Crystals of space group Pmm2: computed Poisson's ratios

Below you find the Poisson's ratios for 10 crystals of space group Pmm2. The numbers are calculated values. We used EAM in LAMMPS 22 Jul 2025. Unlike the other columns, the mean atomic mass depends only on the formula.

```
crystal       mean atomic mass (u)  Poisson's ratio
FeCoNiPd                     69.97           0.3576
FeCoNi                       57.82           0.3478
AgAuPt2                     173.75           0.3908
Ni2AgAu                     105.56           0.3776
CoAg3                        95.64           0.3465
Fe3Ni4Pd2Pt3                100.03           0.3644
Cu2AgAu                     107.98           0.3848
Fe3Co4Pd4Pt                  85.34           0.3608
Ag2AuPd                     129.78           0.3768
CoCu5AgPt                    84.95           0.3546
```

Crystals with a higher Poisson's ratio tend to have a higher mean atomic mass as well. Compare FeCoNiPd with CoAg3. The Poisson's ratio is 0.3576 for FeCoNiPd and 0.3465 for CoAg3. By the tendency, you would expect the opposite of what we find: the mean atomic mass of FeCoNiPd is lower, 69.97 u against 95.64 u. The mean Poisson's ratio is 0.3825 for the 4 crystals that contain gold. It is 0.3553 for all the others.